The following table covers 19 crystals that contain selenium and gives their maximum atomic spin moments as calculated with PBEsol in VASP. The structures are relaxed with PBE first and then used as they are. The formula alone sets the mean atomic mass, so this column is not a calculated result.

| crystal | mean atomic mass (u) | max. spin moment of an atom (μB) |
|---|---|---|
| ZrCrAgSe4 (P2/m) | 81.0 | 2.9 |
| Al3Fe3Se4O4 (R3m) | 44.9 | 2.9 |
| ZnFeSeS (Cm) | 58.1 | 3.1 |
| Na3LiFe4Se8 (P1) | 58.2 | 3.2 |
| MnZnSeS (Cm) | 57.8 | 4.1 |
| Cr3Se4 (C2/m) | 67.4 | 3.4 |
| MnHgSe2 (R3m) | 103.4 | 4.3 |
| MgMnSe2 (R3m) | 59.3 | 4.3 |
| ZnCrSeS (Cm) | 57.1 | 3.4 |
| BaVSe3 (P6_3/mmc) | 85.0 | 1.0 |
| YMnSe3 (P6_3/mmc) | 76.2 | 3.7 |
| TaVTe4Se4 (P2) | 105.8 | 0.4 |
| MnZnSe2 (R3m) | 69.6 | 4.3 |
| HfTi2VSe8 (Pmmm) | 79.7 | 1.3 |
| Sc2FeSe4 (spinel) | 65.9 | 3.3 |
| Cr2CdSe4 (spinel) | 76.0 | 3.1 |
| Mn2TeSe (P-6m2) | 79.1 | 4.0 |
| ZnNiSeS (Cm) | 58.8 | 0.5 |
| TaVSe5 (Pm) | 89.5 | 1.0 |

Crystals that contain vanadium, 4 in all, average 0.9 μB in maximum atomic spin moment, against 3.4 μB for the remainder. These results do not tie the mean atomic mass to the maximum atomic spin moment in any consistent way.